Each row gives the calculated band gap and ionisation energy for one of 15 films with (010) faces. The calculations used PBEsol, run in VASP 6.6.1.

| crystal | crystal structure | film | band gap (eV) | ionisation energy (eV) |
|---|---|---|---|---|
| AlIn2Cu3O6(010) | C2/m | 14.2 Å | 0.355 | 4.173 |
| SiGe5(010) | Imm2 | 18.0 Å, H-capped | 0.524 | 4.290 |
| AlGa2SbAs2(010) | Imm2 | 8.3 Å | 0.700 | 4.802 |
| Al2GaAsP2(010) | – | 12 Å, As at the surface | 1.005 | 5.291 |
| Ga2Se3(010) | Cc | 17.5 Å | 1.240 | 5.361 |
| Sb4AsPS4(010) | Cm | 3.9 Å | 1.282 | 5.338 |
| Ga3AlN4(010) | Cm | 4.7 Å | 1.463 | 5.588 |
| AlIn2AsP2(010) | Cm | 4.1 Å | 1.777 | 5.480 |
| TiO2(010) | P2_1/c | 7.3 Å | 1.882 | 5.726 |
| Mg2ZnHg2Te5(010) | Cm | 4.5 Å | 1.932 | 5.442 |
| AlAsN2O(010) | Cc | 8.7 Å | 2.119 | 6.401 |
| SnSiO4(010) | Pc | 5.3 Å | 2.704 | 8.284 |
| TaAlO4(010) | Pbcn | 11.3 Å | 3.322 | 7.119 |
| ZrHfO4(010) | Pmmn | 7.1 Å | 3.483 | 5.849 |
| BaSeO3(010) | P2_1/m | 5.6 Å | 4.426 | 6.262 |

At the two ends of the range in ionisation energy stand SnSiO4(010), with 8.284 eV, and AlIn2Cu3O6(010), with 4.173 eV. Where the ionisation energy is higher, the band gap is mostly larger too. The trend does not hold for SnSiO4(010) against BaSeO3(010). Although SnSiO4(010) has a higher ionisation energy, 8.284 eV compared with 6.262 eV, its band gap of 2.704 eV is smaller than the 4.426 eV of BaSeO3(010). The same holds for Ga3AlN4(010) relative to Mg2ZnHg2Te5(010). At 5.588 eV, its ionisation energy is higher than the 5.442 eV of Mg2ZnHg2Te5(010), yet its band gap, 1.463 eV, is smaller than the 1.932 eV of Mg2ZnHg2Te5(010). The 7 crystals that contain oxygen have a mean ionisation energy of 6.259 eV, against 5.199 eV for the others.